Values: change in volume per atom and distance to the site's neighbours of 21 point defects in crystals that contain carbon, obtained from PBE calculations run in VASP 6.6.1.

```
crystal     crystal structure                                                              defect  change in volume (%)  mean distance to neighbours (Å)
ZrHfC2                 P4/mmm                                                               25% O                 −1.54                             2.36
Hf3TiC4                  Cmmm                                                            16.7% Nb                 −1.45                             2.28
SiC                     I-4m2  B-doped, −1.2% biaxial strain in the (001) plane, cell of 32 atoms                 −1.11                             1.75
Fe8CN                   Fm-3m                                                            6.25% Ni                 −0.77                             1.87
Hf4AlInC2               P-6m2                                          Zn-doped, cell of 32 atoms                 −0.74                             3.20
Ta4NbC5                I4/mmm                                                               10% N                 −0.35                             2.26
ZrTiC2                   R-3m                                          Hf-doped, cell of 28 atoms                 −0.31                             2.30
BaCd2SeC                 P3m1  As-doped, −1% biaxial strain in the (0001) plane, cell of 30 atoms                 −0.29                             2.69
Ca2SiCO6                  R32                                          Lu-doped, cell of 40 atoms                 −0.11                             2.28
HfNb3Al2C2               P3m1                                          Ta-doped, cell of 32 atoms                 −0.07                             2.18
TaC                    I4/mmm    N-doped, −2% biaxial strain in the (001) plane, cell of 32 atoms                 −0.03                             2.27
HfTiNbC3                 P3m1                                                              25% Zr                  0.35                             2.30
In2TeC                    R3m                                           N-doped, cell of 28 atoms                  0.50                             2.34
Ti5C2N3                I4/mmm                                                               10% W                  0.55                             2.15
YC2                      Immm   Ca-doped, +1% biaxial strain in the (100) plane, cell of 24 atoms                  0.72                             2.69
Si3C                     P3m1                                           B-doped, cell of 36 atoms                  0.89                             2.06
Zr4C3N                   R-3m                                                             16.7% B                  1.32                             2.41
SnC               zinc blende                                                             12.5% B                  1.80                             2.23
MoSi2C3                  P3m1                                                            12.5% Sb                  3.47                             2.10
Si3GeC2                  Imm2                                                               10% P                  4.45                             2.26
Al4C3                    R-3m                                          Pb-doped, cell of 28 atoms                  4.88                             2.18
```

In this table, change in volume per atom and distance to the site's neighbours show no clear relation. The distance to the site's neighbours is largest for Zn-doped Hf4AlInC2, at 3.20 Å, and smallest for B-doped SiC, at 1.75 Å.